## Sheets that contain iodine: electron affinity, minimum direct gap and ionisation energy

Listed here are 16 sheets that contain iodine with their electron affinity, minimum direct gap and ionisation energy, calculated with HSE06 in VASP. We took the structures from earlier relaxations with PBE+D3(BJ).

| crystal | form | electron affinity (eV) | minimum direct gap (eV) | ionisation energy (eV) |
|---|---|---|---|---|
| Cd2AsI | single layer | 3.50 | 1.07 | 4.575 |
| Bi2PICl2 | 2 layers | 3.86 | 1.68 | 5.473 |
| CuI | 4 layers | 2.62 | 2.95 | 5.574 |
| AlCuI4 | 3 layers | 4.17 | 1.89 | 5.642 |
| NbIBrO | 2 layers | 4.22 | 1.83 | 6.041 |
| InAgI4 | single layer | 4.65 | 1.88 | 6.298 |
| AgI | single layer | 3.23 | 3.12 | 6.356 |
| SbI3 | single layer | 3.78 | 2.91 | 6.555 |
| BiSbI6 | 2 layers | 3.81 | 2.87 | 6.643 |
| CdPbI4 | single layer | 3.50 | 3.44 | 6.663 |
| PbI2 | 4 layers | 3.65 | 3.02 | 6.663 |
| CdI2 | 2 layers | 3.62 | 3.51 | 6.934 |
| BiI3 | 2 layers | 3.82 | 3.16 | 6.960 |
| MgI2 | parallel, I over I | 2.50 | 4.95 | 7.002 |
| LaIO | 2 layers | 2.48 | 4.67 | 7.149 |
| SrIF | 2 layers | 1.83 | 5.57 | 7.398 |

At 5.57 eV, the minimum direct gap of SrIF is the largest in the set. The minimum direct gap of Cd2AsI is the smallest, at 1.07 eV. The ionisation energy and the minimum direct gap tend to rise together. InAgI4 and CuI go against this tendency. The ionisation energy of InAgI4 is higher (6.298 eV against 5.574 eV), yet its minimum direct gap is smaller (1.88 eV against 2.95 eV).